Mean nearest-neighbour distance and density of crystals of space group P6/mmm

Here we have 8 crystals of space group P6/mmm, and the table gives their mean nearest-neighbour distance and density as we calculate them with r2SCAN+D3(BJ) in the unnamed plane-wave code. One column is not a calculated result: the mean atomic mass, which we read off the formula.

| crystal | mean nearest-neighbour distance (Å) | mean atomic mass (u) | density (g/cm³) |
|---|---|---|---|
| LaAg2 | 2.946 | 118 | 8.203 |
| NbP2 | 2.517 | 52 | 5.928 |
| NbAl2 | 2.642 | 49 | 5.105 |
| NbC2 | 2.019 | 39 | 7.233 |
| NbB2 | 2.000 | 38 | 6.955 |
| ScP2 | 2.515 | 36 | 3.644 |
| ScC2 | 1.882 | 23 | 4.631 |
| ScB2 | 2.044 | 22 | 3.716 |

Mean atomic mass and density tend to move together here: a higher mean atomic mass usually comes with a higher density. NbP2 breaks this: its mean atomic mass is 52 u against 39 u for NbC2, so it has the higher mean atomic mass, yet its density of 5.928 g/cm³ is lower than the 7.233 g/cm³ of NbC2. Why is NbP2 less dense than NbC2 when its atoms are heavier? It comes down to room. The volume per atom of NbP2 is 14.458 Å³, while that of NbC2 is 8.948 Å³, and density is mass over volume per atom. We also see it for NbAl2 compared with NbB2: NbAl2 has the higher mean atomic mass, 49 u to 38 u, while its density of 5.105 g/cm³ is lower than the 6.955 g/cm³ we get for NbB2. Compare NbAl2 with NbB2. The atoms of NbAl2 are heavier, but each one also gets more space: 15.923 Å³ against 9.115 Å³. Since density is the mean atomic mass divided by the volume per atom, that extra space is what makes NbAl2 the less dense one. LaAg2 has the highest density in the table, 8.203 g/cm³, and ScP2 has the lowest, 3.644 g/cm³.